Calculations with r2SCAN in VASP provide the change in volume per atom, distance to the site's neighbours and maximum gap near the Fermi level of the 9 point defects in crystals that contain gallium shown in the table below.

```
crystal      crystal structure                      defect  change in volume (%)  mean distance to neighbours (Å)  max. gap near the Fermi level (eV)
Ga2InAs2P                 Imm2  Ge-doped, cell of 30 atoms                 0.824                            2.487                               0.731
LiGaSe2                  I-42d  Mg-doped, cell of 32 atoms                 2.198                            2.570                               2.447
Ga5In2P7                  Imm2                      20% Hg                 2.958                            2.523                               0.830
Al2Ga4As3P3                 Pm  Se-doped, cell of 24 atoms                 1.808                            2.548                               1.286
Ga5InP6                   P3m1  Cd-doped, cell of 36 atoms                 1.067                            2.519                               1.173
Ga2In3As3P2                R3m                    11.1% Si                -0.469                            2.463                               0.387
GaHO2                   Pmn2_1  Ge-doped, cell of 32 atoms                 2.575                            2.081                               3.070
Al4GaSb5                  Imm2                      20% Te                 1.325                            2.739                               0.949
GaBP2                    P-4m2                      25% Si                -1.692                            2.260                               0.425
```

In general, the maximum gap near the Fermi level increases with the change in volume per atom, although the correspondence is not strict. Ga5In2P7 with 20% Hg departs from this tendency. Its change in volume per atom is larger than that of Se-doped Al2Ga4As3P3 (2.958 % against 1.808 %), yet its maximum gap near the Fermi level is smaller (0.830 eV against 1.286 eV). The maximum gap near the Fermi level ranges from 0.387 eV for Ga2In3As3P2 with 11.1% Si to 3.070 eV for Ge-doped GaHO2.